Band gaps of crystals that contain lutetium

Calculated band gaps for 11 crystals that contain lutetium (r2SCAN+rVV10, VASP 6.6.1). All crystal structures had first been relaxed with r2SCAN. Mean atomic masses were taken from the formulae and are not outputs of the runs.

```
crystal      structure  band gap (eV)  mean atomic mass (u)
LiLuO2        I4_1/amd          4.656                 53.48
La2LuAl3O9       P-3m1          3.832                 45.18
La2LuAl3O9        Cmmm          3.810                 45.18
Lu2S3             R-3c          2.845                 89.22
LuGaIn2O6        P-6m2          2.050                 57.03
LuAgSe2     P2_12_12_1          1.570                110.20
LuInN2        I4_1/amd          1.534                 79.45
LuY2Cd3          P-3m1          0.000                115.00
LuCd         CsCl type          0.000                143.69
LuGa3Te4          I422          0.000                111.82
Lu3ZrTe4         Pm-3m          0.000                140.82
```

Most crystals with a larger band gap have a lower mean atomic mass, but the trend is not strict. The trend fails for LiLuO2 and La2LuAl3O9 (Cmmm). Although the band gap of LiLuO2 is larger (4.656 eV, against 3.810 eV), its mean atomic mass is higher, at 53.48 u against 45.18 u. Taking only the 4 crystals that contain oxygen gives a mean band gap of 3.587 eV. All other entries give 0.850 eV.

Not all of these crystals need be possible to make. The calculations do not settle that, and some exist only on paper.